Computed distance to the site's neighbours and change in volume per atom for point defects in crystals that contain sulfur

I calculated the distance to the site's neighbours and change in volume per atom of 11 point defects in crystals that contain sulfur with MACE-MPA-0+D3(BJ) in MACE, and the table below lists the results.

```json
[
  {"crystal": "WMoSeS3", "crystal structure": "P3m1", "defect": "Nb-doped, cell of 36 atoms", "mean distance to neighbours (Å)": 2.506, "change in volume (%)": 0.536},
  {"crystal": "W3MoSe6S2", "crystal structure": "P3m1", "defect": "16.7% As", "mean distance to neighbours (Å)": 2.573, "change in volume (%)": -0.703},
  {"crystal": "CdS", "crystal structure": "rock salt", "defect": "12.5% Lu", "mean distance to neighbours (Å)": 2.695, "change in volume (%)": 0.003},
  {"crystal": "CuSbS2", "crystal structure": "Pnma", "defect": "Se-doped, cell of 32 atoms", "mean distance to neighbours (Å)": 2.492, "change in volume (%)": 0.845},
  {"crystal": "SnSeS", "crystal structure": "P3m1", "defect": "P-doped, cell of 36 atoms", "mean distance to neighbours (Å)": 2.572, "change in volume (%)": -0.750},
  {"crystal": "MoTeS", "crystal structure": "P-3m1", "defect": "P-doped, −0.8% biaxial strain in the (0001) plane, cell of 24 atoms", "mean distance to neighbours (Å)": 2.402, "change in volume (%)": -1.372},
  {"crystal": "BiSBr", "crystal structure": "Pnma", "defect": "25% Te", "mean distance to neighbours (Å)": 3.124, "change in volume (%)": -1.318},
  {"crystal": "W4SeS7", "crystal structure": "P3m1", "defect": "Sb-doped, cell of 48 atoms", "mean distance to neighbours (Å)": 2.760, "change in volume (%)": 0.143},
  {"crystal": "BaCu2S2", "crystal structure": "I4/mmm", "defect": "Sr-doped, cell of 25 atoms", "mean distance to neighbours (Å)": 3.189, "change in volume (%)": -1.283},
  {"crystal": "Zn3CdS4", "crystal structure": "P-43m", "defect": "In-doped, cell of 32 atoms", "mean distance to neighbours (Å)": 2.473, "change in volume (%)": -0.402},
  {"crystal": "Sn2SeS3", "crystal structure": "Imm2", "defect": "Br-doped, cell of 24 atoms", "mean distance to neighbours (Å)": 2.894, "change in volume (%)": 1.532}
]
```

I checked whether the change in volume per atom tracks the distance to the site's neighbours, and in this set it does not in any clear way. Similar distance to the site's neighbours, different change in volume per atom: Se-doped CuSbS2 has 2.492 Å and 0.845 %, In-doped Zn3CdS4 has 2.473 Å and −0.402 %. The distance to the site's neighbours runs from 2.402 Å for P-doped MoTeS up to 3.189 Å for Sr-doped BaCu2S2.